The bulk modulus, density and Young's modulus of 6 crystals that contain boron were calculated with MACE-MPA-0 in MACE 0.3.16, and the results are collected in the following table.

| crystal | bulk modulus (GPa) | density (g/cm³) | Young's modulus (GPa) |
|---|---|---|---|
| MnCoNi2B2 (Fmm2) | 196 | 7.925 | 270.6 |
| ZrFeBC (P4mm) | 194 | 6.457 | 140.2 |
| GaB3SbAs3 (Ima2) | 90 | 5.439 | 102.6 |
| InB6Sb5P2 (R3m) | 50 | 5.397 | 41.0 |
| ZrCdB2O6 (R-3) | 125 | 4.665 | 139.4 |
| AlGaB2O6 (R-3) | 197 | 4.138 | 279.8 |

Every crystal keeps its place whether the table is sorted by Young's modulus or by bulk modulus. The Young's modulus is highest for AlGaB2O6, at 279.8 GPa, and lowest for InB6Sb5P2, at 41.0 GPa.